We consider 16 crystals of space group I4/mmm. Their mean nearest-neighbour distance and density, given in the table, are results of SevenNet-0 calculations carried out in SevenNet 0.13.0. It should be kept in mind that the mean atomic mass follows from the formula alone and is not a computed result.

| crystal | mean atomic mass (u) | mean nearest-neighbour distance (Å) | density (g/cm³) |
|---|---|---|---|
| Zr2HfO6 | 51 | 2.21 | 7.52 |
| Nd2NiO4 | 59 | 2.18 | 7.09 |
| TaW2Mo2 | 148 | 2.72 | 14.83 |
| BaRu2As2 | 98 | 2.65 | 7.44 |
| SrPd2As2 | 90 | 2.74 | 7.30 |
| LaPd2P2 | 83 | 2.55 | 7.69 |
| Ba3In2O5F2 | 63 | 2.40 | 6.00 |
| TiW2 | 139 | 2.72 | 14.44 |
| FeNi3 | 58 | 2.50 | 8.73 |
| CaNi2As2 | 61 | 2.53 | 6.12 |
| LaCo2B2 | 56 | 2.21 | 6.99 |
| EuPd2Si2 | 84 | 2.61 | 7.69 |
| AlGa2Co3 | 57 | 2.49 | 8.01 |
| ZrHf3C2N2 | 85 | 2.30 | 11.49 |
| Mg4CuSe5 | 56 | 2.68 | 4.53 |
| Sr2VO4 | 41 | 2.12 | 5.04 |

A general tendency may be observed here: the larger the mean nearest-neighbour distance, the higher, as a rule, the mean atomic mass. Consider, as a counterexample, Mg4CuSe5 and ZrHf3C2N2. The mean nearest-neighbour distance is 2.68 Å for Mg4CuSe5 and 2.30 Å for ZrHf3C2N2, whereas the mean atomic mass is 56 u and 85 u, so the mean atomic mass of Mg4CuSe5 is lower despite its larger mean nearest-neighbour distance.